Calculations with rev-vdW-DF2 in CP2K 2026.2 give the formation energy and volume per atom of the 20 crystals that contain tin listed in the table below. One column stands apart: the mean atomic mass is fixed by the formula and is not a result of the calculations.

| crystal | structure | mean atomic mass (u) | formation energy (eV/atom) | volume per atom (Å³) |
|---|---|---|---|---|
| Sn3As4 | P6_3/m | 93.7 | 0.2002 | 33.780 |
| SnPb4Te4Se | R3m | 153.7 | -0.4292 | 34.174 |
| NbSnSe2S2 | P3m1 | 72.3 | -0.5489 | 22.386 |
| GeSnS2 | R3m | 63.9 | -0.4644 | 23.168 |
| LaSnPb2 | P4/mmm | 168.0 | -0.4718 | 30.602 |
| Zr2PtSnS8 | C2/m | 62.7 | -1.0707 | 22.258 |
| HfTaSnTe6 | P3m1 | 138.2 | -0.3658 | 30.886 |
| GeSn2Se3S3 | P3m1 | 71.5 | -0.3128 | 23.922 |
| GeSnPb8 | R3m | 184.9 | 0.2557 | 40.610 |
| Si6SnPb | P-42m | 61.8 | 0.2366 | 24.506 |
| SnSeS | C2/m | 76.6 | -0.3807 | 25.125 |
| Nb2MoSnSe8 | Pmm2 | 86.0 | -0.5257 | 23.332 |
| Zn3SnTe4 | P4/mmm | 103.2 | -0.1794 | 26.736 |
| ZnSnAs2 | I-42d | 83.5 | -0.1448 | 26.474 |
| HgSnTeSe | P-6m2 | 131.5 | -0.0522 | 33.172 |
| Ti2SnS6 | P-3m1 | 45.2 | -1.1489 | 20.343 |
| LaYRh6Sn4 | P6/mmm | 110.0 | -0.4440 | 20.441 |
| HfSnTe2S2 | Imma | 102.8 | -0.7631 | 28.116 |
| Pt2SnSb2Te6 | R3m | 138.0 | -0.0880 | 28.874 |
| SnPbSeS | P4/mmm | 109.2 | -0.5731 | 28.219 |

The mean atomic mass tends to follow the volume per atom. Crystals whose volume per atom is larger mostly show a higher mean atomic mass, though not in every case. SnSeS is an exception: its volume per atom is larger than that of LaYRh6Sn4 (25.125 Å³ against 20.441 Å³), yet its mean atomic mass is lower, 76.6 u against 110.0 u. Sn3As4 and SnPb4Te4Se have nearly the same volume per atom, 33.780 Å³ and 34.174 Å³, but clearly different mean atomic mass: 93.7 u for Sn3As4 and 153.7 u for SnPb4Te4Se. If we separate the 5 crystals that contain lead from the rest, the mean volume per atom is 31.622 Å³ in the first group and 25.934 Å³ in the second. The volume per atom spans a range from 20.343 Å³ for Ti2SnS6 up to 40.610 Å³ for GeSnPb8.